I used the unnamed code with HSE06 to calculate the band gaps of 9 crystals that contain selenium, and the table lists the results. Before these calculations, I relaxed the crystal structures with r2SCAN+rVV10. I obtained the mean atomic mass from the formula, not from the calculations.

\begin{tabular}{lrrr}
\hline
crystal & structure & band gap (eV) & mean atomic mass (u) \\
\hline
SeO2 & P2\_12\_12\_1 & 4.8 & 37.0 \\
Se2C & Pna2\_1 & 3.0 & 56.7 \\
Ge4SeS3 & Pm & 1.6 & 58.2 \\
GeSe & Pnma & 1.4 & 75.8 \\
Zr4Te3Se3S2 & P3m1 & 0.2 & 87.4 \\
CdSnSe2 & P-6m2 & 0.0 & 97.3 \\
VMnSn2Se8 & P-1 & 0.0 & 81.3 \\
AgPbSeBr & P4/nmm & 0.0 & 118.5 \\
MoSe2 & CdI2 type & 0.0 & 84.6 \\
\hline
\end{tabular}

A higher mean atomic mass usually goes with a smaller band gap in this table. Compared with VMnSn2Se8, Zr4Te3Se3S2 has a higher mean atomic mass, 87.4 u against 81.3 u. Its band gap, however, is larger: 0.2 eV for Zr4Te3Se3S2 and 0.0 eV for VMnSn2Se8.

Calculations of this kind do not show whether all of these crystals can be made, and some of them exist only on paper.